## Comparing films that contain oxygen by band gap, electron affinity and ionisation energy

Here are 18 films that contain oxygen, each with its band gap, electron affinity and ionisation energy as calculated using r2SCAN in GPAW 26.7.0.

```
crystal        crystal structure    film  band gap (eV)  electron affinity (eV)  ionisation energy (eV)
Na3BiO4(100)               I-42m  10.5 Å           1.35                     4.8                    6.12
NbCrO4(100)                I-4m2   7.7 Å           1.28                     4.2                    5.52
SrZrO3(100)                 Pnma   8.7 Å           4.07                     2.0                    6.07
SnO2(001)                  Fd-3m   4.5 Å           1.81                     4.8                    6.60
SrWO4(001)                I4_1/a   8.9 Å           4.82                     2.7                    7.56
YClO(100)                 P4/nmm   3.9 Å           5.65                     1.9                    7.51
Al2CO(11-20)               P-6m2   5.2 Å           2.20                     2.8                    4.96
TaAlO4(001)                 P2/c   7.3 Å           3.44                     3.5                    6.91
Bi2TeO2(101)              I4/mmm  11.4 Å           0.86                     3.3                    4.16
Ta2O5(001)                  C2/c  10.7 Å           3.33                     5.4                    8.72
CdO(110)             zinc blende   5.4 Å           1.00                     4.6                    5.64
MgCd3O4(010)                Amm2  12.9 Å           0.79                     4.8                    5.58
ZrHfO4(110)               I4_1/a   7.1 Å           4.09                     2.0                    6.13
NaNO2(110)                  Imm2  14.8 Å           2.79                     3.2                    5.99
TiSiO4(010)                 Cmmm   6.3 Å           1.88                     6.2                    8.04
AlInO3(11-20)                R3m   8.1 Å           2.11                     4.6                    6.70
Al2O3(11-20)                 R3m  10.6 Å           4.18                     2.8                    6.97
Bi2O3(010)                P2_1/c   8.1 Å           2.96                     2.3                    5.29
```

For electron affinity, TiSiO4(010) sits at the upper end of the table with 6.2 eV and YClO(100) at the lower end with 1.9 eV. Where the band gap is larger, the electron affinity is usually smaller. One pair that breaks the pattern is Ta2O5(001) and Bi2TeO2(101). Although Ta2O5(001) has a larger band gap (3.33 eV, compared with 0.86 eV for Bi2TeO2(101)), its electron affinity is larger (5.4 eV, compared with 3.3 eV). TiSiO4(010) and CdO(110) break the pattern too: TiSiO4(010) has the larger band gap (1.88 eV against 1.00 eV), yet its electron affinity, at 6.2 eV, is larger than that of CdO(110) (4.6 eV).